**Results for crystals that contain sulfur: minimum direct gaps**

We consider 10 crystals that contain sulfur. Their minimum direct gaps were computed in VASP at the SCAN level and are listed below. Each structure had first been relaxed with a different method, PBE+D3(BJ). The mean atomic mass depends only on the formula. It is therefore not an outcome of the calculations.

```
crystal            mean atomic mass (u)  minimum direct gap (eV)
MoS2 (P6_3/mmc)                    53.4                      1.8
ZrS2 (CdI2 type)                   51.8                      1.7
InS (C2/m)                         73.4                      1.8
HfSeS (P2/m)                       96.5                      0.9
HfSnSe2S2 (P-3m1)                  86.5                      1.4
SnSeS (P-3m1)                      76.6                      1.2
WMoS4 (Cm)                         68.0                      1.7
GaIn3Se2S2 (P3m1)                  79.5                      0.7
W2MoSe3S3 (Cm)                     88.5                      1.6
SbSCl (Pnma)                       63.1                      1.9
```

Among these crystals, the minimum direct gap of SbSCl is largest, namely 1.9 eV. That of GaIn3Se2S2 is smallest, namely 0.7 eV. Crystals with a larger minimum direct gap tend to have a lower mean atomic mass. The rule is not strict. InS is an exception. Its minimum direct gap is larger than that of ZrS2 (1.8 eV against 1.7 eV). Yet its mean atomic mass, 73.4 u, is higher than that of ZrS2, 51.8 u. W2MoSe3S3 is a further exception. Its minimum direct gap is larger than that of SnSeS, 1.6 eV against 1.2 eV. Yet its mean atomic mass is higher, 88.5 u against 76.6 u. The mean minimum direct gap is 1.2 eV among the 5 crystals that contain selenium. It is 1.8 eV among all other entries. Calculations of this kind do not show whether all of these crystals can be made. Some of them exist only on paper.